The table lists 12 point defects in crystals that contain magnesium. For each crystal it gives the gap between filled and empty levels, maximum atomic spin moment and maximum shift of a host atom. All values were calculated with PBEsol in VASP.

| crystal | crystal structure | defect | gap between filled and empty levels (eV) | max. spin moment of an atom (μB) | max. shift of a host atom (Å) |
|---|---|---|---|---|---|
| MgZnGe2O6 | R3 | Mg vacancy, cell of 39 atoms | 0.000 | 0.15 | 0.17 |
| MgCdCl4 | – | Mg vacancy, sheet, cell of 23 atoms | 0.024 | 0.19 | 0.21 |
| Mg3ZnO4 | R-3m | Zn vacancy, cell of 31 atoms | 0.000 | 0.20 | 0.10 |
| Mg3ZnF8 | Immm | F vacancy (site 2 of 3), cell of 35 atoms | 0.507 | 0.25 | 0.45 |
| Mg8SeS7 | P3m1 | Mg vacancy (site 8 of 8), cell of 47 atoms | 0.000 | 0.27 | 0.09 |
| Mg2Zn2CdO5 | Cm | Zn vacancy (site 1 of 2), cell of 29 atoms | 0.000 | 0.28 | 0.29 |
| MgZnO2 | R3m | Mg vacancy, cell of 27 atoms | 0.000 | 0.29 | 0.22 |
| MgZn2O3 | Pmm2 | Zn vacancy (site 1 of 3), cell of 23 atoms | 0.000 | 0.31 | 0.29 |
| MgH4C4O4 | C2 | H interstitial, cell of 27 atoms | 0.868 | 0.34 | 0.54 |
| MgAlGaO4 | Imma | Ga vacancy, cell of 27 atoms | 0.000 | 0.37 | 0.19 |
| Mg4ZrTiO8 | C2/m | Mg vacancy (6-fold site), cell of 27 atoms | 0.344 | 0.44 | 0.34 |
| MgNiO2 | R-3m | O vacancy, cell of 27 atoms | 0.000 | 1.52 | 0.15 |

The largest maximum shift of a host atom belongs to the H interstitial in MgH4C4O4, with 0.54 Å. The smallest belongs to the Mg vacancy in Mg8SeS7, with 0.09 Å. The gap between filled and empty levels mostly grows with the maximum shift of a host atom. A few crystals may break this pattern. An exception: the Zn vacancy in Mg2Zn2CdO5 has a maximum shift of a host atom of 0.29 Å, above the 0.21 Å of the Mg vacancy in MgCdCl4. Its gap between filled and empty levels, 0.000 eV, is smaller than the 0.024 eV of the Mg vacancy in MgCdCl4.